## Films that contain tellurium: net spin moment per atom, work function and density of states near the Fermi level

Using VASP 6.6.1 at the PBE level, we calculated the net spin moment per atom, work function and density of states near the Fermi level of 9 films that contain tellurium. The values are listed below. The crystal structures had been relaxed with PBEsol before these calculations were carried out.

| crystal | crystal structure | film | net moment per atom (μB) | work function (eV) | DOS within 0.2 eV of the Fermi level (states/eV per atom) |
|---|---|---|---|---|---|
| Fe3Te4S2(010) | – | 9 Å, S at the surface | 0.05 | 4.924 | 0.7 |
| Fe3Te4Se2(010) | – | 9 Å, Se at the surface | 0.26 | 4.851 | 0.7 |
| FeTe2(010) | – | 9 Å, Te at the surface | 0.31 | 4.691 | 0.9 |
| ZnCoTe2(11-20) | R3m | 6.2 Å | 0.46 | 4.879 | 0.8 |
| CdCoTe2(11-20) | R3m | 6.4 Å | 0.58 | 4.910 | 1.0 |
| MnTe2(001) | Pa-3 | 12.6 Å | 0.69 | 4.400 | 0.8 |
| MnNiTe2(10-10) | P-3m1 | 13.9 Å | 0.83 | 4.616 | 0.5 |
| CrTe(10-10) | NiAs type | 14.0 Å | 1.85 | 4.482 | 0.6 |
| Mn3CrTe4(10-10) | P-3m1 | 10.7 Å | 1.91 | 4.527 | 0.7 |

Of the crystals in the table, Mn3CrTe4(10-10) has the largest net spin moment per atom (1.91 μB) and Fe3Te4S2(010) the smallest net spin moment per atom (0.05 μB). If the crystals are compared in pairs, the one with the larger net spin moment per atom usually has the smaller work function. The trend does not hold everywhere. Compare CdCoTe2(11-20) and Fe3Te4Se2(010), with a net spin moment per atom of 0.58 μB and 0.26 μB respectively. Although CdCoTe2(11-20) has the larger net spin moment per atom, its work function of 4.910 eV is larger than the 4.851 eV found for Fe3Te4Se2(010). For the 3 crystals that contain iron, the mean net spin moment per atom comes to 0.21 μB. For all other crystals it is 1.05 μB.